### Calculated volume per atom, density and electronic permittivity of crystals that contain caesium

The following table gives volume per atom, density and electronic permittivity for 12 crystals that contain caesium. Each value is a calculated one. The method is PBE, and the program is VASP.

| crystal | structure | volume per atom (Å³) | density (g/cm³) | electronic relative permittivity |
|---|---|---|---|---|
| CsRbAu2Se2 | Amm2 | 37.73 | 5.651 | 4.34 |
| CsCl | CsCl type | 37.21 | 3.757 | 2.74 |
| Cs2LiLuCl6 | Fm-3m | 29.18 | 3.759 | 2.88 |
| CsBr | rock salt | 50.52 | 3.497 | 2.50 |
| CsKSnH6O6 | R3 | 12.31 | 3.532 | 2.74 |
| CsRbPtBr3Cl3 | R3m | 33.83 | 4.143 | 3.27 |
| Cs4PbBr6 | R-3c | 45.67 | 4.027 | 2.97 |
| Cs2TeBr6 | Fm-3m | 40.34 | 3.992 | 3.62 |
| Cs2RbYCl6 | Fm-3m | 38.61 | 2.808 | 2.47 |
| Cs2NaYCl6 | Fm-3m | 32.36 | 3.030 | 2.69 |
| CsMgBr3 | P6_3/mmc | 35.05 | 3.761 | 2.96 |
| CsNaSe | P4/nmm | 34.69 | 3.747 | 4.10 |

Crystals with a higher electronic permittivity mostly have a higher density as well. An exception is CsNaSe. Its electronic permittivity of 4.10 is higher than the 2.97 of Cs4PbBr6. Its density of 3.747 g/cm³ is lower than the 4.027 g/cm³ of Cs4PbBr6. The lowest electronic permittivity belongs to Cs2RbYCl6 (2.47). The highest belongs to CsRbAu2Se2 (4.34).